The table below gives the volume per atom and Young's modulus of 19 crystals that contain barium, all calculated with PBE in VASP 6.6.1.

```
crystal     structure  volume per atom (Å³)  Young's modulus (GPa)
BaSrTiSnO6       Pmmm                13.426                  230.5
Ba2SeS3            P1                30.961                   35.1
BaPbO2         P4/mmm                20.162                   99.0
Ba2CaWO6         I4/m                15.199                   59.9
BaSr        CsCl type                58.882                   14.0
BaSeS              Cc                32.431                   32.8
BaCaSn2O6       Fm-3m                14.034                  217.7
CsBa2AsBr2      P-6m2                42.569                   25.6
CsBaBr2Cl      P4/mmm                48.774                   16.7
BaSr3S4         Pm-3m                29.463                   73.7
Ba2TiPbO6        Amm2                15.130                  141.4
BaZn        CsCl type                34.364                   37.5
Ba2HfPbO6      P4/mmm                15.575                  199.0
BaSrMgWO6       F-43m                13.299                  191.6
BaTeCNCl       P2_1/m                28.456                   21.1
Ba2SrO3         P-3m1                20.578                  104.4
BaCaRe2H18      P-3m1                 9.408                   22.3
BaNb2O6         P-31m                16.022                   89.7
BaCa2PbO       P4/mmm                27.329                   72.3
```

Of all the crystals here, BaSrTiSnO6 has the highest Young's modulus (230.5 GPa) and BaSr the lowest (14.0 GPa). There is a general tendency for the Young's modulus to be lower where the volume per atom is larger. Ba2SrO3 goes against this: its volume per atom is larger than that of BaCaRe2H18 (20.578 Å³ against 9.408 Å³), yet its Young's modulus is higher (104.4 GPa against 22.3 GPa). Averaged over the 10 crystals that contain oxygen, the Young's modulus is 140.6 GPa. For the others it is 31.0 GPa.